## Data for crystals of four elements: calculated formation energy and mean nearest-neighbour distance

We calculated the formation energy and mean nearest-neighbour distance of 6 crystals of four elements with PBEsol. The calculations were run in VASP, and the results are collected in the table below. Unlike the other columns, the mean atomic mass was not calculated but simply taken from the formula.

\begin{tabular}{lrrrr}
\hline
crystal & structure & formation energy (eV/atom) & mean atomic mass (u) & mean nearest-neighbour distance (Å) \\
\hline
HfTi2V3N6 & C2/m & -1.569 & 43 & 2.0463 \\
Be2Cd4Te3Se3 & P3m1 & -0.388 & 91 & 2.5059 \\
Y4Al4SiGe3 & Amm2 & -0.715 & 59 & 2.7518 \\
ZrCo5PtGe6 & Cmm2 & -0.403 & 78 & 2.4316 \\
NaTa2BiO6 & Fm-3m & -2.270 & 69 & 2.1659 \\
Ba3TiAl2O8 & Cm & -2.920 & 46 & 1.9706 \\
\hline
\end{tabular}

Broadly, the formation energy follows the mean nearest-neighbour distance: a larger mean nearest-neighbour distance mostly goes with a higher formation energy. Compare Y4Al4SiGe3 with Be2Cd4Te3Se3: the mean nearest-neighbour distance of Y4Al4SiGe3 is larger (2.7518 Å against 2.5059 Å), while its formation energy is lower (-0.715 eV/atom against -0.388 eV/atom). This runs against the tendency. Of the crystals listed, Y4Al4SiGe3 has the largest mean nearest-neighbour distance, at 2.7518 Å, and Ba3TiAl2O8 has the smallest mean nearest-neighbour distance, at 1.9706 Å.